**Films with (100) faces compared by ionisation energy, electron affinity and band gap**

For 9 films with (100) faces, the ionisation energy, electron affinity and band gap given here were computed with PBEsol, using CP2K. Atomic positions and cells were taken from a prior relaxation with PBE.

\begin{tabular}{lrrrrr}
\hline
crystal & crystal structure & film & ionisation energy (eV) & electron affinity (eV) & band gap (eV) \\
\hline
TiBrCl(100) & P4/nmm & 6.9 Å & 4.229 & 3.72 & 0.513 \\
Cs2Se3(100) & Cmc2\_1 & 4.1 Å & 4.422 & 3.02 & 1.400 \\
AlGa4As5(100) & I-4 & 9.1 Å & 4.442 & 3.58 & 0.862 \\
Si4GeSn(100) & Imm2 & 6.0 Å, H-capped & 4.550 & 3.50 & 1.048 \\
Sc2GeTe4(100) & I-4m2 & 8.9 Å & 4.932 & 4.35 & 0.586 \\
BaSrZrHfO6(100) & I-4 & 11.7 Å & 5.782 & 2.16 & 3.625 \\
GaAlN2(100) & Pca2\_1 & 13.7 Å & 5.785 & 3.68 & 2.103 \\
Al2O3(100) & C2/m & 11.6 Å & 6.940 & 2.79 & 4.149 \\
MgNiF4(100) & Cmmm & 6.6 Å & 7.870 & 6.63 & 1.234 \\
\hline
\end{tabular}

Of the crystals in the table, Al2O3(100) has the largest band gap, at 4.149 eV, and TiBrCl(100) has the smallest, at 0.513 eV. As a rule, though with exceptions, a crystal whose electron affinity is larger has a smaller band gap. Not every pair follows it, however. For GaAlN2(100) the electron affinity is 3.68 eV and for Si4GeSn(100) it is 3.50 eV, so GaAlN2(100) has the larger electron affinity, but its band gap of 2.103 eV is larger than the 1.048 eV found for Si4GeSn(100). The crystals TiBrCl(100) and GaAlN2(100) have nearly the same electron affinity, 3.72 eV and 3.68 eV, but their band gap differs clearly, at 0.513 eV and 2.103 eV.